Below are 9 crystals of two elements with their density and volume per atom. The values were calculated with BEEF-vdW, using VASP 6.6.1. The mean atomic mass column comes from the formula, not from the calculations.

| crystal | mean atomic mass (u) | density (g/cm³) | volume per atom (Å³) |
|---|---|---|---|
| ScF3 (ReO3 type) | 25.5 | 2.48 | 17.06 |
| ZnS (P6_3mc) | 48.7 | 3.94 | 20.52 |
| SnS2 (CdI2 type) | 60.9 | 3.96 | 25.56 |
| TiO2 (P4_2/mnm) | 26.6 | 4.11 | 10.76 |
| CdS (wurtzite) | 72.2 | 4.49 | 26.71 |
| GaAs (wurtzite) | 72.3 | 4.97 | 24.17 |
| BaO2 (I4/mmm) | 56.4 | 5.29 | 17.70 |
| SnO2 (rutile) | 50.2 | 6.57 | 12.69 |
| TiCo3 (Cu3Au type) | 56.2 | 7.91 | 11.79 |

Crystals with a larger volume per atom mostly have a higher mean atomic mass as well, though not without exceptions. An exception is ScF3: its volume per atom is larger than that of TiCo3 (17.06 Å³ against 11.79 Å³), yet its mean atomic mass is lower (25.5 u against 56.2 u). The volume per atom ranges from 10.76 Å³ for TiO2 to 26.71 Å³ for CdS.